The table below gives calculated values of the lattice parameter a and elastic constant C12 for 8 crystals with the half-Heusler structure that contain germanium. All calculations used PET-OMAD-S as implemented in UPET.

| crystal | a (Å) | C12 (GPa) |
|---|---|---|
| MgCdGe | 6.382 | 40.57 |
| TiPdGe | 5.882 | 118.43 |
| InCuGe | 6.165 | 73.23 |
| AlCuGe | 5.824 | 99.48 |
| ScAuGe | 6.197 | 94.16 |
| InAuGe | 6.398 | 78.65 |
| AlAgGe | 6.110 | 75.99 |
| MgInGe | 6.605 | 46.57 |

Of all entries, MgInGe has the largest lattice parameter a (6.605 Å) and AlCuGe the smallest (5.824 Å). A larger lattice parameter a mostly goes together with a lower elastic constant C12. Exceptions do occur. ScAuGe has a larger lattice parameter a than AlAgGe (6.197 Å against 6.110 Å), yet its elastic constant C12 is higher (94.16 GPa against 75.99 GPa). The lattice parameter a hardly distinguishes MgCdGe (6.382 Å) from InAuGe (6.398 Å), but the elastic constant C12 does, at 40.57 GPa and 78.65 GPa. Averaged over the 3 crystals that contain indium, the lattice parameter a is 6.389 Å. The remaining ones average 6.079 Å.